The band gap, Young's modulus and mean nearest-neighbour distance of 10 crystals of three elements were computed with PBEsol. VASP was used for all runs, and the table shows the results.

| crystal | band gap (eV) | Young's modulus (GPa) | mean nearest-neighbour distance (Å) |
|---|---|---|---|
| Ti2NbB6 (R-3m) | 0.00 | 585 | 1.962 |
| LaPtBi (half-Heusler) | 0.00 | 97 | 2.972 |
| Ti2TaGe6 (C222) | 0.00 | 262 | 2.646 |
| Sn3PbSe4 (Pm-3m) | 0.00 | 77 | 2.992 |
| Ge2SnO6 (C2) | 2.57 | 35 | 1.775 |
| GaAlSb2 (I-42d) | 0.73 | 76 | 2.655 |
| ZnCd3Se8 (R-3) | 0.51 | 58 | 2.500 |
| TiMo2B6 (R-3m) | 0.00 | 476 | 1.942 |
| PdSeS (P2_1/c) | 0.00 | 55 | 2.278 |
| CuAuI2 (R3m) | 0.25 | 27 | 2.609 |

The highest Young's modulus belongs to Ti2NbB6, at 585 GPa. The lowest belongs to CuAuI2, at 27 GPa. Crystals with a higher Young's modulus mostly have a smaller band gap. GaAlSb2 and PdSeS break the tendency. With 76 GPa, GaAlSb2 has a higher Young's modulus than PdSeS, which has 55 GPa. Yet the band gap of GaAlSb2, 0.73 eV, is larger than that of PdSeS, 0.00 eV. The mean Young's modulus is 441 GPa for the 3 crystals that contain titanium, and 61 GPa for the others.